Maximum atomic spin moment, defect formation energy, maximum gap near the Fermi level and maximum shift of a host atom across a set of nitrogen vacancies

Below are maximum atomic spin moment, defect formation energy, maximum gap near the Fermi level and maximum shift of a host atom for 12 nitrogen vacancies. Every value is a calculated result. The calculations used r2SCAN and were run in VASP.

```
crystal	crystal structure	defect	max. spin moment of an atom (μB)	defect formation energy (eV)	max. gap near the Fermi level (eV)	max. shift of a host atom (Å)
ScAl5N6	R3	N vacancy (site 2 of 4), cell of 23 atoms	0.297	5.463	1.350	0.141
Ge2SiN4	I-42d	N vacancy, cell of 27 atoms	0.254	3.746	0.968	0.198
Zr3Si3N8	R3	N vacancy (next to 1 Si), cell of 27 atoms	0.242	3.474	1.284	0.503
GaAlN2	R3m	N vacancy (next to 3 Al and 1 Ga), cell of 27 atoms	0.194	5.938	2.538	0.056
Si4GeSnN8	Pm	N vacancy (site 7 of 8), cell of 27 atoms	0.194	1.918	1.359	0.177
Ga2B3N5	Cm	N vacancy (site 5 of 5), cell of 29 atoms	0.158	4.815	1.392	0.583
Zn4Si3GeN8	P1	N vacancy (site 2 of 8), cell of 31 atoms	0.154	4.420	1.734	0.170
Si3Sn3N8	C2	N vacancy (site 1 of 4), cell of 27 atoms	0.137	2.153	0.881	0.351
BN	–	N vacancy, sheet, cell of 31 atoms	0.101	8.235	2.924	0.102
Ga3In2N5	R3m	N vacancy (site 2 of 5), cell of 29 atoms	0.099	3.143	0.913	0.294
LiH2N	I-4	N vacancy, cell of 31 atoms	0.073	3.374	2.853	1.265
Al5InN6	R3	N vacancy (site 4 of 4), cell of 23 atoms	0.056	6.635	2.447	0.051
```

- The defect formation energy ranges from 1.918 eV for the N vacancy in Si4GeSnN8 to 8.235 eV for the N vacancy in BN.
- Sorting by maximum shift of a host atom gives a rough picture of the defect formation energy. Crystals with a larger maximum shift of a host atom mostly have a lower defect formation energy.
- Compare the N vacancy in Ga2B3N5 with the N vacancy in Si4GeSnN8. The maximum shift of a host atom is 0.583 Å for the N vacancy in Ga2B3N5 and 0.177 Å for the N vacancy in Si4GeSnN8, so it is larger for the N vacancy in Ga2B3N5. The defect formation energy is 4.815 eV for the N vacancy in Ga2B3N5 and 1.918 eV for the N vacancy in Si4GeSnN8, which is higher for the N vacancy in Ga2B3N5.
- Of the crystals in the table, 5 contain silicon. Their mean defect formation energy is 3.142 eV. For the rest the mean is 5.372 eV.